Comparing maximum atomic spin moment and band gap across crystals that contain oxygen

Below, the table shows the maximum atomic spin moment and band gap of 10 crystals that contain oxygen, as we calculate them with HSE06 in the unnamed code. Before these calculations, we relax the crystal structures with PBEsol. We obtain the mean atomic mass from the formula, not from the calculations.

<table>
<tr><th>crystal</th><th>max. spin moment of an atom (μB)</th><th>mean atomic mass (u)</th><th>band gap (eV)</th></tr>
<tr><td>Ba2FePbO6 (Fm-3m)</td><td>3.509</td><td>63.4</td><td>0.00</td></tr>
<tr><td>Sr3ZrRhO7 (I4mm)</td><td>0.518</td><td>47.4</td><td>0.00</td></tr>
<tr><td>SrCaRu2O6 (I-42m)</td><td>1.136</td><td>42.6</td><td>0.00</td></tr>
<tr><td>Zn2CuO3 (Imm2)</td><td>0.643</td><td>40.4</td><td>0.00</td></tr>
<tr><td>Sr2TiFeO6 (P4/mmm)</td><td>3.408</td><td>37.5</td><td>0.00</td></tr>
<tr><td>NiO (R-3m)</td><td>1.666</td><td>37.3</td><td>4.65</td></tr>
<tr><td>KZr2FeO6 (Amm2)</td><td>3.792</td><td>37.3</td><td>2.82</td></tr>
<tr><td>Al2CoO4 (spinel)</td><td>2.493</td><td>25.3</td><td>5.07</td></tr>
<tr><td>MnAl2O4 (spinel)</td><td>3.989</td><td>24.7</td><td>4.58</td></tr>
<tr><td>NiCO3 (R-3c)</td><td>1.736</td><td>23.7</td><td>4.80</td></tr>
</table>

The mean atomic mass and the band gap mostly move in opposite directions: a higher mean atomic mass usually comes with a smaller band gap. NiO does not follow this trend. Its mean atomic mass is higher than that of MnAl2O4 (37.3 u against 24.7 u), but its band gap is larger (4.65 eV against 4.58 eV). The mean atomic mass is almost the same for Sr2TiFeO6 (37.5 u) and KZr2FeO6 (37.3 u). Their band gaps, 0.00 eV and 2.82 eV, are clearly different. Taking the 3 crystals that contain strontium as one group, we obtain a mean band gap of 0.00 eV. The other crystals give 3.13 eV.

The calculations leave open whether each crystal can be made. Some of them are known only on paper.